### Minimum optical phonon frequency, maximum zone-centre phonon frequency without LO shift and volume per atom in a set of crystals that contain molybdenum

We calculated the minimum optical phonon frequency, maximum zone-centre phonon frequency without LO shift and volume per atom of 12 crystals that contain molybdenum with PET-OMat-S, using UPET 0.3.1, and the results are collected in the table.

| crystal | structure | min. optical phonon at Γ (cm⁻¹) | max. phonon at Γ, no LO shift (cm⁻¹) | volume per atom (Å³) |
|---|---|---|---|---|
| CrMoTe6 | Fm-3m | -148 | 165 | 38.3 |
| Ir9Mo | P-6m2 | 31 | 235 | 14.7 |
| Ag2Mo5 | Fmmm | -40 | 244 | 16.3 |
| WMo7 | P2/m | 103 | 254 | 15.8 |
| Ti3Mo5 | Im-3m | 147 | 271 | 15.7 |
| Li7Mo | Fm-3m | 78 | 392 | 18.0 |
| TaVMo2P4 | Pmm2 | 84 | 413 | 14.6 |
| W5MoN6 | P-6m2 | 41 | 470 | 10.3 |
| Ru6MoSi6 | P6/mmm | -162 | 495 | 14.3 |
| RbMo2O6 | Fd-3m | -985 | 505 | 15.5 |
| Ta2W2MoN5 | C2 | 142 | 567 | 10.6 |
| Li2IrMoO6 | R3 | 140 | 789 | 10.2 |

No crystal in the table exceeds CrMoTe6 in volume per atom, which reaches 38.3 Å³ there, and none falls below Li2IrMoO6, at 10.2 Å³. The volume per atom and the maximum zone-centre phonon frequency without LO shift tend to run against each other. Where the volume per atom is larger, the maximum zone-centre phonon frequency without LO shift is mostly lower. The tendency does not always hold. For Li7Mo the volume per atom is 18.0 Å³, for Ir9Mo it is 14.7 Å³. The maximum zone-centre phonon frequency without LO shift of Li7Mo is 392 cm⁻¹, which is higher than the 235 cm⁻¹ of Ir9Mo. Likewise, when we compare RbMo2O6 with TaVMo2P4, RbMo2O6 has the larger volume per atom of the two, at 15.5 Å³ versus 14.6 Å³, whereas its maximum zone-centre phonon frequency without LO shift, 505 cm⁻¹, is higher than that of TaVMo2P4, which is 413 cm⁻¹. WMo7 and RbMo2O6 have nearly the same volume per atom, 15.8 Å³ and 15.5 Å³, yet their maximum zone-centre phonon frequencies without LO shift differ clearly: 254 cm⁻¹ against 505 cm⁻¹.

Where a frequency in the table carries a minus sign, it stands for an imaginary mode. Such a mode indicates that the structure, as given, is not stable.